**Values of band gap, ionisation energy, electron affinity and surface energy for films that contain tellurium**

This table lists the band gap, ionisation energy, electron affinity and surface energy of 15 films that contain tellurium, calculated with PBE in GPAW.

```
crystal          crystal structure    film  band gap (eV)  ionisation energy (eV)  electron affinity (eV)  surface energy (J/m²)
MnCdTe2(11-20)                 R3m   6.9 Å          0.273                    4.64                   4.371                   0.28
HgTe(10-10)                 P3_121  10.9 Å          0.930                    5.14                   4.214                   0.13
GeTe(11-20)                    R3m  10.5 Å          0.675                    4.87                   4.195                   0.29
InTe(101)                   I4/mcm  11.1 Å          0.476                    4.65                   4.179                   0.28
ZnCdHgTe3(010)                Imm2  11.4 Å          0.936                    5.09                   4.156                   0.19
Sb2Te2Se(010)                   Cm   8.4 Å          0.919                    4.94                   4.022                   0.20
GeSnTeSe(11-20)                R3m   4.2 Å          0.995                    4.86                   3.870                   0.16
CdTe(11-20)               wurtzite   9.4 Å          1.571                    5.44                   3.869                   0.17
SnPbTeSe(11-20)                R3m   8.9 Å          0.820                    4.62                   3.797                   0.20
LiGaTe2(110)                 I-42d   6.8 Å          1.804                    5.56                   3.760                   0.29
Zn3Te2S(010)                    Cm  12.6 Å          1.480                    5.23                   3.748                   0.30
Cd2TeS(11-20)                  R3m   4.4 Å          2.030                    5.70                   3.673                   0.16
BiSbTe2Se(010)                  Cm   4.2 Å          1.475                    5.04                   3.569                   0.15
TeO2(010)               P2_12_12_1   5.1 Å          3.064                    5.87                   2.803                   0.28
BaTe(110)                rock salt  22.6 Å          1.310                    3.97                   2.661                   0.50
```

At 5.87 eV, the ionisation energy of TeO2(010) is the highest ionisation energy here. The lowest ionisation energy is that of BaTe(110), at 3.97 eV. Crystals with a higher ionisation energy tend to have a larger band gap as well. GeTe(11-20) and BaTe(110) go against the trend. With 4.87 eV against 3.97 eV, GeTe(11-20) has the higher ionisation energy, yet its band gap of 0.675 eV is smaller than the 1.310 eV of BaTe(110).